We report here the ionisation energy, electron affinity and minimum direct gap of 13 films that contain lead, as calculated at the HSEsol level in VASP. Prior to these calculations, all structures were relaxed with PBEsol.

```
crystal              crystal structure                    film  ionisation energy (eV)  electron affinity (eV)  minimum direct gap (eV)
Pb2TeSe(010)                         –  8 Å, Se at the surface                   5.199                     4.3                    0.913
Pb2SeS(110)                     P4/mmm                   6.0 Å                   4.758                     2.9                    1.809
Pb3SeS2(010)                      Immm                  12.0 Å                   4.811                     3.3                    1.516
PbTe(001)                    rock salt                  16.1 Å                   4.900                     3.8                    1.142
PbSe(110)                    rock salt                   8.6 Å                   5.120                     3.5                    1.625
CdPbTeSe(11-20)                   P3m1                  11.6 Å                   5.260                     3.6                    2.019
Cd3Ge5Pb2N10(11-20)                  –  8 Å, Pb at the surface                   5.406                     4.0                    1.447
SnPbTeSe(11-20)                    R3m                   8.8 Å                   4.904                     3.8                    1.209
SnPb2S3(001)                      Immm                  12.4 Å                   4.250                     3.2                    1.086
Pb5Te4Se(11-20)                   R-3m                   9.0 Å                   5.120                     3.8                    1.436
Li2MgPb(0001)                 P6_3/mmc                   4.3 Å                   3.059                     2.3                    0.731
SnPbSeS(11-20)                     R3m                   6.3 Å                   4.503                     3.9                    1.001
Pb4TeSe3(100)                     C2/m                  21.4 Å                   5.413                     4.5                    0.975
```

Crystals with a larger electron affinity generally have a higher ionisation energy as well. The comparison of SnPbSeS(11-20) with PbSe(110) runs counter to this trend. Although SnPbSeS(11-20) has the larger electron affinity of the two (3.9 eV against 3.5 eV), its ionisation energy is lower (4.503 eV against 5.120 eV). Averaged over the 6 crystals that contain tellurium, the electron affinity is 4.0 eV. For the other crystals the mean is 3.3 eV. Of the crystals considered, Pb4TeSe3(100) has the largest electron affinity, at 4.5 eV, whereas Li2MgPb(0001), at 2.3 eV, has the smallest.